This page collects calculated Debye temperature and formation energy for 8 crystals of space group P4/mmm. The calculations used MACE-MPA-0 in MACE 0.3.16.

```
crystal	elastic Debye temperature (K)	formation energy (eV/atom)
Mg2HfTiO6	547.6	-2.6956
KYHf2O6	479.7	-3.3337
Sr2NbRuO6	469.2	-2.4840
ScAlIn2O6	448.9	-1.9824
TiRu2Mo	445.5	-0.2909
SrCdO2	402.4	-1.9807
NaInO	352.6	-1.0458
InCuPt2	264.9	-0.3709
```

The highest formation energy in the table belongs to TiRu2Mo, at -0.2909 eV/atom. The lowest belongs to KYHf2O6, at -3.3337 eV/atom. The Debye temperature and the formation energy tend to move in opposite directions. The tendency does not hold for TiRu2Mo compared with NaInO. TiRu2Mo has the higher Debye temperature, 445.5 K against 352.6 K. Its formation energy of -0.2909 eV/atom is still higher than the -1.0458 eV/atom of NaInO.